Single layers: mean nearest-neighbour distance and density of states near the Fermi level

Below are mean nearest-neighbour distance and density of states near the Fermi level of 17 single layers. All values were calculated in SIESTA with vdW-DF-cx.

| crystal | mean nearest-neighbour distance (Å) | DOS within 0.2 eV of the Fermi level (states/eV per atom) |
|---|---|---|
| YCBr | 2.1847 | 0.263 |
| TaIN | 2.3548 | 0.491 |
| VPt2S6 | 2.3947 | 0.410 |
| ReMoS4 | 2.3979 | 0.496 |
| ReWS4 | 2.4008 | 0.482 |
| Nb2PdS6 | 2.4132 | 0.160 |
| TaWS4 | 2.4326 | 0.421 |
| ReTeS | 2.5237 | 0.797 |
| VPt2Se6 | 2.5390 | 0.595 |
| Pt3Te2Se4 | 2.5972 | 0.266 |
| Hg2PI | 2.6124 | 0.034 |
| ScGeSbSe4 | 2.7128 | 0.365 |
| VPt2Te6 | 2.7153 | 0.572 |
| SnTeS | 2.7585 | 0.422 |
| In2Te3 | 2.9463 | 0.392 |
| In2BiSb | 2.9910 | 0.239 |
| La2TeI2 | 3.2009 | 0.475 |

The density of states near the Fermi level is highest for ReTeS (0.797 states/eV per atom) and lowest for Hg2PI (0.034 states/eV per atom). Here the density of states near the Fermi level says little about the mean nearest-neighbour distance.